### Calculated degree of spin polarisation near the Fermi level and maximum atomic spin moment of crystals that contain gadolinium

The table holds calculated degree of spin polarisation near the Fermi level and maximum atomic spin moment for 9 crystals that contain gadolinium. The method was WC, and the program was FLEUR. The atomic positions and cells had already been relaxed with PBEsol. The mean atomic mass does not come from the calculations. It is found from the formula alone.

```json
[
  {"crystal": "GdCrGe3 (P6_3/mmc)", "mean atomic mass (u)": 85.43, "degree of spin polarisation (%)": 65.4, "max. spin moment of an atom (μB)": 6.8},
  {"crystal": "GdS (rock salt)", "mean atomic mass (u)": 94.66, "degree of spin polarisation (%)": 50.7, "max. spin moment of an atom (μB)": 6.8},
  {"crystal": "GdMgCo4 (F-43m)", "mean atomic mass (u)": 69.55, "degree of spin polarisation (%)": 62.8, "max. spin moment of an atom (μB)": 6.8},
  {"crystal": "GdSn3 (Cu3Au type)", "mean atomic mass (u)": 128.34, "degree of spin polarisation (%)": 28.7, "max. spin moment of an atom (μB)": 6.8},
  {"crystal": "GdNi5 (P6/mmm)", "mean atomic mass (u)": 75.12, "degree of spin polarisation (%)": 4.8, "max. spin moment of an atom (μB)": 6.9},
  {"crystal": "GdPt3 (Cu3Au type)", "mean atomic mass (u)": 185.62, "degree of spin polarisation (%)": 2.7, "max. spin moment of an atom (μB)": 6.9},
  {"crystal": "GdMgNi4 (F-43m)", "mean atomic mass (u)": 69.39, "degree of spin polarisation (%)": 0.9, "max. spin moment of an atom (μB)": 7.0},
  {"crystal": "GdCu5 (P6/mmm)", "mean atomic mass (u)": 79.16, "degree of spin polarisation (%)": 2.3, "max. spin moment of an atom (μB)": 7.0},
  {"crystal": "GdYPt2Pb2 (R3m)", "mean atomic mass (u)": 175.12, "degree of spin polarisation (%)": 10.4, "max. spin moment of an atom (μB)": 7.0}
]
```

Of all the crystals, GdCrGe3 has the highest degree of spin polarisation near the Fermi level. It is 65.4 %. At the other end stands GdMgNi4, with 0.9 %. There is a trend. A larger maximum atomic spin moment tends to go with a lower degree of spin polarisation near the Fermi level. Compare GdYPt2Pb2 and GdPt3. The maximum atomic spin moment is larger for GdYPt2Pb2, 7.0 μB against 6.9 μB. Still, the degree of spin polarisation near the Fermi level of GdYPt2Pb2 is higher, 10.4 % against 2.7 %.